## Calculated distance to the site's neighbours and change in volume per atom across point defects in crystals that contain silver

Here we have 16 point defects in crystals that contain silver. Their distance to the site's neighbours and change in volume per atom were computed with PBE, using VASP.

```
crystal,crystal structure,defect,mean distance to neighbours (Å),change in volume (%)
InAg3,P-6m2,16.7% Au,3.02,-0.112
InAgPCl,Cm,"25% Mg, +4.5% biaxial strain in the (10-10) plane",2.54,-4.116
K2LiAgS2,P-4m2,"Na-doped, cell of 24 atoms",3.13,-1.486
MgAg,P4/mmm,"Pt-doped, +1.5% biaxial strain in the (001) plane, cell of 32 atoms",3.04,-1.094
CuAgS,Cmcm,25% Zn,2.38,2.992
InAgSeO,I2_12_12_1,25% Hg,2.36,-0.130
LiAg2AsO4,I-42m,"Pb-doped, cell of 32 atoms",2.54,3.118
Cs2InAgCl6,Fm-3m,"Ga-doped, cell of 40 atoms",2.43,-1.536
Al3Ag,P4/mmm,"Ga-doped, −1% biaxial strain in the (001) plane, cell of 32 atoms",2.87,0.140
InAg,WC type,"Cu-doped, cell of 36 atoms",3.13,0.984
AgOsS3,R3c,"Ir-doped, cell of 30 atoms",2.43,0.189
LiAg2,P-3m1,"Ni-doped, cell of 27 atoms",2.83,-1.922
Li4AgF5,R-3m,"Pb-doped, cell of 40 atoms",2.57,2.647
InCuAgPt,Pmmm,25% Au,2.90,1.389
Ag2PdP2O7,C2/c,"N-doped, cell of 24 atoms",1.62,-1.937
Ag3AsO4,P-43n,"Si-doped, cell of 32 atoms",1.67,-2.555
```

The distance to the site's neighbours hardly separates CuAgS with 25% Zn (2.38 Å) from InAgSeO with 25% Hg (2.36 Å), while the change in volume per atom does: 2.992 % for CuAgS with 25% Zn, -0.130 % for InAgSeO with 25% Hg. Sorting the table by distance to the site's neighbours does not bring the change in volume per atom into any clear order. The 4 crystals that contain oxygen have a mean distance to the site's neighbours of 2.05 Å, and the others one of 2.77 Å.